### Point defects in crystals that contain aluminium: density of states near the Fermi level, distance to the site's neighbours and change in volume per atom

Here we list density of states near the Fermi level, distance to the site's neighbours and change in volume per atom for 17 point defects in crystals that contain aluminium. The calculations used PBE and were run in CP2K.

```
crystal    crystal structure                      defect  DOS within 0.4 eV of the Fermi level (states/eV per atom)  mean distance to neighbours (Å)  change in volume (%)
Nb3Al                  Pm-3n                    12.5% Mg                                                       1.29                           2.9775                 0.676
Al4CuPt                 I422                    6.25% In                                                       0.37                           3.0765                 1.901
Nb2AlC                  R-3m                    14.3% Ga                                                       0.52                           3.0528                -0.098
Hf5Al2C3                R-3m   S-doped, cell of 30 atoms                                                       0.31                           2.4268                 1.490
Ta3Al5                P4/mmm                      20% Si                                                       0.50                           2.8379                -1.439
Hf3Al2WC2               P3m1                      25% Si                                                       0.40                           2.6098                 4.658
Al3PN2                  P3m1                     8.33% C                                                       0.07                           1.9724                -0.175
Al3Pt2                 P-3m1  Ni-doped, cell of 30 atoms                                                       0.20                           2.6563                -1.092
Nb4AlC3             P6_3/mmc                    4.17% Hf                                                       0.27                           2.2152                 0.363
NaAlGe                P4/nmm                      25% Hf                                                       0.45                           3.2351                -6.403
Al2Cu           antifluorite                    12.5% Co                                                       0.35                           2.4228                -0.708
Al4CuIr                 I422  Ru-doped, cell of 24 atoms                                                       0.43                           2.5741                 0.032
Al2AgPd              Heusler                    6.25% Si                                                       0.24                           2.7288                 0.222
AlAg                 WC type                    12.5% Pd                                                       0.26                           2.8408                -1.701
SrAlSi                 P-6m2  Ga-doped, cell of 24 atoms                                                       0.35                           2.4724                 1.122
Al5Ga2                  R-3m                       5% Pb                                                       0.39                           3.2422                 6.834
Al10WMo                 P312  Ga-doped, cell of 36 atoms                                                       0.19                           2.8106                 0.183
```

Knowing the change in volume per atom of a crystal here does not help predict its density of states near the Fermi level. Al5Ga2 with 5% Pb has the largest change in volume per atom in the table, 6.834 %. NaAlGe with 25% Hf has the smallest change in volume per atom, -6.403 %.